**Volume per atom, effective electron mass and effective hole mass for crystals that contain zinc**

VASP was used with PBE to calculate the volume per atom, effective electron mass and effective hole mass of the 10 crystals that contain zinc tabulated below. The column giving mean atomic mass is obtained from each formula and is not an outcome of the calculations.

| crystal | volume per atom (Å³) | electron mass (mₑ) | mean atomic mass (u) | hole mass (mₑ) |
|---|---|---|---|---|
| CaZnRh4O8 (F-43m) | 12.15 | 0.688 | 46.08 | 3.810 |
| ScZnTlO4 (R3m) | 13.68 | 0.215 | 54.10 | 1.370 |
| MgZn2O3 (Cmc2_1) | 12.32 | 0.235 | 33.84 | 0.774 |
| Zn5HgTe6 (P3m1) | 30.71 | 0.051 | 107.76 | 0.172 |
| MgZnTe2 (P3m1) | 31.99 | 0.117 | 86.22 | 0.288 |
| Zn3Cd2HgS6 (P1) | 23.07 | 0.127 | 67.83 | 0.331 |
| MgZnSnO4 (Pmma) | 12.04 | 0.244 | 38.91 | 2.829 |
| ZnCd3TeSeS2 (Pm) | 27.77 | 0.082 | 84.16 | 0.195 |
| Mg2Zn2SeS3 (Cm) | 22.47 | 0.199 | 44.32 | 0.485 |
| ZnGeCl6 (R-3) | 22.70 | 0.537 | 43.84 | 0.967 |

In most cases, the entries with a larger volume per atom are those with a smaller effective hole mass. CaZnRh4O8 and MgZnSnO4 go against this tendency. The volume per atom of CaZnRh4O8 is larger (12.15 Å³ compared with 12.04 Å³), but its effective hole mass, at 3.810 mₑ, is larger than the 2.829 mₑ of MgZnSnO4.

The values of volume per atom span from 12.04 Å³ (MgZnSnO4) up to 31.99 Å³ (MgZnTe2). CaZnRh4O8 (12.15 Å³) and MgZn2O3 (12.32 Å³) are almost matched in volume per atom, yet their effective hole mass differs noticeably, at 3.810 mₑ and 0.774 mₑ respectively. The mean volume per atom is 12.55 Å³ for the 4 crystals that contain oxygen and 26.45 Å³ for those that do not.